## Crystals of two elements: formation energy, Young's modulus and Poisson's ratio

The table listed the formation energy, Young's modulus and Poisson's ratio of 12 crystals of two elements, calculated with PBEsol in the unnamed code.

```
crystal   structure  formation energy (eV/atom)  Young's modulus (GPa)  Poisson's ratio
Au3Pd    Cu3Au type                       −0.07                   86.2           0.4206
Cu4W           I4/m                        0.37                  108.0           0.4105
TaNb         P4/mmm                        0.00                  135.0           0.3846
NbPt2        I4/mmm                       −0.68                  193.2           0.3774
VCu2           Immm                        0.11                  137.5           0.3773
Ta2O5          Pmmn                       −2.88                  162.0           0.3748
VCu3         P4/mmm                        0.06                  163.6           0.3471
VPd2           Immm                       −0.31                  243.5           0.3182
Ta3Al5       P4/mmm                       −0.23                  179.7           0.2986
WB         I4_1/amd                       −0.43                  545.0           0.2485
Zr6C5          C2/m                       −0.92                  355.7           0.1986
VB2          P6/mmm                       −0.80                  599.1           0.1674
```

A higher formation energy mostly went together with a lower Young's modulus. An exception was VPd2: its formation energy of −0.31 eV/atom was higher than the −2.88 eV/atom of Ta2O5, yet its Young's modulus, 243.5 GPa, was higher than that of Ta2O5, 162.0 GPa. Cu4W showed the highest formation energy in the table (0.37 eV/atom), while the lowest formation energy, −2.88 eV/atom, was found for Ta2O5.